The following values are calculated, not measured: density and volume per atom for 11 crystals that contain copper, obtained with PBEsol in VASP 6.6.1.

```
crystal	density (g/cm³)	volume per atom (Å³)
La2CuIrSb4 (P-4m2)	8.678	24.411
Sc2V2NiCu (P4/mmm)	5.780	15.037
LiCuHgPbTe4 (I-4)	6.503	31.555
Co2NiCu (R-3m)	9.399	10.605
Tl2CuAuO2 (C2/m)	9.217	21.058
CuPd2AsP (Pmm2)	7.427	17.095
MgCuTe2 (P3m1)	5.005	28.451
Cu2HgSiTe4 (I-42m)	6.567	27.376
TiAl8NiCu2 (P422)	4.120	15.097
CuPd5As2P2 (Fmm2)	7.702	17.407
KCu4O3 (P4/mmm)	5.330	13.289
```

In this set of crystals, the density and the volume per atom do not appear to be related in any clear way. Dividing the mean atomic mass (in u) by the volume per atom (in Å³) and multiplying by 1.6605 gives the density in g/cm³. The volume per atom ranges from 10.605 Å³ for Co2NiCu to 31.555 Å³ for LiCuHgPbTe4. With densities of 9.399 g/cm³ and 9.217 g/cm³, Co2NiCu and Tl2CuAuO2 hardly differ in this respect, whereas their volumes per atom of 10.605 Å³ and 21.058 Å³ do. Of the crystals listed, 3 contain tellurium. Their mean volume per atom is 29.127 Å³, while the others have a mean of 16.750 Å³.